Below are 15 crystals that contain copper. For each one the density and formation energy were calculated with LDA, using Quantum ESPRESSO.

```
crystal             density (g/cm³)  formation energy (eV/atom)
Sr2CuBrO2 (R-3m)               4.66                      -2.351
BaSrCuO3 (Imm2)                6.20                      -2.325
AlCuSe2 (I-42d)                4.99                      -0.610
KCuTe (P6_3/mmc)               4.80                      -0.556
RbGaCuAs2 (P-4m2)              4.91                      -0.186
TiCu (P4/nmm)                  6.93                      -0.160
Cu2HgSiTe4 (I-42m)             6.73                      -0.049
NiCu (WC type)                 9.77                       0.021
V7Cu (Im-3m)                   7.10                       0.040
TiNbCu4 (F-43m)                8.58                       0.051
NiCu (CsCl type)               9.73                       0.086
Cu3Ir (Cu3Au type)            13.53                       0.123
InCoNiCu (F-43m)              10.03                       0.134
CuMo3 (Cu3Au type)            10.45                       0.176
CuIr3 (Cu3Au type)            19.97                       0.237
```

CuIr3 has the highest density in the table, 19.97 g/cm³. The lowest density belongs to Sr2CuBrO2, with 4.66 g/cm³. Sort the crystals by formation energy. The density then mostly grows as well. So a higher formation energy tends to mean a higher density. Compare KCuTe and BaSrCuO3. The formation energy is higher for KCuTe, -0.556 eV/atom against -2.325 eV/atom. Still, the density of KCuTe is lower, 4.80 g/cm³ against 6.20 g/cm³.